### Calculated band gaps of crystals of space group Fm-3m

For 10 crystals of space group Fm-3m, the band gaps were calculated with LAK, using VASP 6.6.1. The results are collected in the following table. All structures used here had first been relaxed with PBE. Unlike the other columns, the mean atomic mass was not calculated but taken from the chemical formula.

| crystal | mean atomic mass (u) | band gap (eV) |
|---|---|---|
| SnPb3 | 185.1 | 0.000 |
| Ba2LaIrO6 | 70.2 | 0.000 |
| Sr2TiSnO6 | 43.8 | 3.607 |
| ZnPb3 | 171.7 | 0.000 |
| Ba2SrIrO6 | 65.0 | 0.837 |
| Ba2CaIrO6 | 60.3 | 0.748 |
| Ni3Sb | 74.5 | 0.000 |
| Ni3Ag | 71.0 | 0.000 |
| Ba2MgIrO6 | 58.7 | 0.624 |
| WMoO6 | 47.0 | 0.570 |

The band gap increased step by step along the series Ba2MgIrO6 0.624 eV, Ba2CaIrO6 0.748 eV, Ba2SrIrO6 0.837 eV, in which one element moved down its group and nothing else changed. As a tendency, the mean atomic mass decreased across the table as the band gap increased.

One exception was Ba2SrIrO6: its band gap was larger than that of WMoO6 (0.837 eV against 0.570 eV), yet its mean atomic mass, 65.0 u, was higher than the 47.0 u of WMoO6. Crystals that contain oxygen, of which there were 6, had a mean band gap of 1.064 eV, compared with 0.000 eV for all others.